**Calculated density of states near the Fermi level, maximum atomic spin moment and degree of spin polarisation near the Fermi level of crystals of three elements**

For 10 crystals of three elements, the density of states near the Fermi level, maximum atomic spin moment and degree of spin polarisation near the Fermi level were calculated with r2SCAN+rVV10, using VASP. The results are given in the following table. The calculations used structures that had previously been relaxed with r2SCAN. The mean atomic mass given in the table was not a result of the calculations but followed directly from the chemical formula.

```
crystal   structure  DOS within 0.2 eV of the Fermi level (states/eV per atom)  mean atomic mass (u)  max. spin moment of an atom (μB)  degree of spin polarisation (%)
MnFePt6      P4/mmm                                                       0.63                   160                              4.08                             6.83
Ni2CuAg       F-43m                                                       1.02                    72                              0.51                            66.17
FeCo2Pd      I4/mmm                                                       0.73                    70                              3.04                            63.82
Co3NiRu         R3m                                                       1.00                    67                              1.94                            30.44
InFe6Si        R-3m                                                       0.57                    60                              2.67                            42.05
Mn5FeGe2       Amm2                                                       0.60                    59                              3.60                            26.36
FeCo3Ni         R3m                                                       0.79                    58                              2.83                            67.22
SrRuO3       I4/mcm                                                       0.25                    47                              1.43                            85.82
CuSnO3          R-3                                                       0.60                    46                              0.66                           100.00
Fe3CoB4          Pm                                                       0.58                    34                              2.08                            28.36
```

- The largest maximum atomic spin moment in the table was found for MnFePt6 (4.08 μB), the smallest for Ni2CuAg (0.51 μB).
- Crystals with a higher degree of spin polarisation near the Fermi level generally had a smaller maximum atomic spin moment.
- An exception to this tendency was FeCo2Pd: its degree of spin polarisation near the Fermi level was higher than that of Fe3CoB4 (63.82 % against 28.36 %), yet its maximum atomic spin moment was larger (3.04 μB against 2.08 μB).
- The degree of spin polarisation near the Fermi level was almost equal for Ni2CuAg (66.17 %) and FeCo3Ni (67.22 %), whereas the maximum atomic spin moment was 0.51 μB for the former and 2.83 μB for the latter.
- The 6 crystals that contain iron had a mean maximum atomic spin moment of 3.05 μB, against 1.14 μB for the others.